Computed density of states near the Fermi level and distance to the site's neighbours for point defects in crystals that contain niobium

Each row of the table is one of 9 point defects in crystals that contain niobium, and the columns give the density of states near the Fermi level and distance to the site's neighbours. These values were obtained by calculation with LAK in VASP.

```
crystal    crystal structure                                                                defect  DOS within 0.4 eV of the Fermi level (states/eV per atom)  mean distance to neighbours (Å)
NbSi3C4                 P3m1                                                                 25% N                                                      0.197                           2.1171
ZrTaNb2N4               P3m1  Sb-doped, −2.4% biaxial strain in the (0001) plane, cell of 32 atoms                                                      0.250                           2.3451
NbP                NiAs type                                                                 25% O                                                      0.423                           2.4191
NbC                rock salt                                                              12.5% Cl                                                      0.465                           2.5393
NbO                    Pm-3m                                                              16.7% Sb                                                      0.298                           2.6270
NbRu3             Cu3Au type                                                              16.7% Co                                                      1.113                           2.7585
Nb3Te                  Pm-3n                                                                25% Se                                                      0.524                           2.9399
TaNbSi2                 Pmm2                                                                25% As                                                      0.462                           2.9433
Nb6AlIn                 Pm-3                                                              16.7% Ta                                                      1.169                           3.0793
```

Start by finding the ends of the range. Nb6AlIn with 16.7% Ta has the highest density of states near the Fermi level in the table, 1.169 states/eV per atom, and NbSi3C4 with 25% N has the lowest density of states near the Fermi level, 0.197 states/eV per atom. There is a tendency here, though not a strict law. A higher density of states near the Fermi level generally goes with a larger distance to the site's neighbours. NbRu3 with 16.7% Co and TaNbSi2 with 25% As run against this tendency. NbRu3 with 16.7% Co has the higher density of states near the Fermi level of the two (1.113 states/eV per atom and 0.462 states/eV per atom), while its distance to the site's neighbours is smaller (2.7585 Å and 2.9433 Å).